Minimum direct gaps for a set of crystals of space group C2

The minimum direct gaps were calculated for 8 crystals of space group C2. The method is PBE0. The program is VASP. The geometries used here were relaxed with another method, r2SCAN. The calculations do not give the mean atomic mass. The formula does.

| crystal | mean atomic mass (u) | minimum direct gap (eV) |
|---|---|---|
| Si2SnCO8 | 26 | 5.75 |
| Mg3Zn3Al4N8 | 27 | 4.22 |
| Si2GeSnO8 | 31 | 6.11 |
| Sc3Al2InN6 | 32 | 3.69 |
| Ti2SnO6 | 34 | 6.08 |
| Mg3Zn3Ga4N8 | 37 | 3.05 |
| Mg3Zn3In4N8 | 47 | 1.70 |
| Al2GaIn5Se8 | 83 | 1.40 |

- The minimum direct gap is largest for Si2GeSnO8 (6.11 eV) and smallest for Al2GaIn5Se8 (1.40 eV).
- Crystals with a higher mean atomic mass mostly have a smaller minimum direct gap.
- The tendency does not hold for Si2GeSnO8 and Si2SnCO8. The mean atomic mass of Si2GeSnO8 is higher (31 u, against 26 u for Si2SnCO8). Its minimum direct gap is larger (6.11 eV, against 5.75 eV).
- Mean minimum direct gap of the 3 crystals that contain oxygen: 5.98 eV. Mean minimum direct gap of the others: 2.81 eV.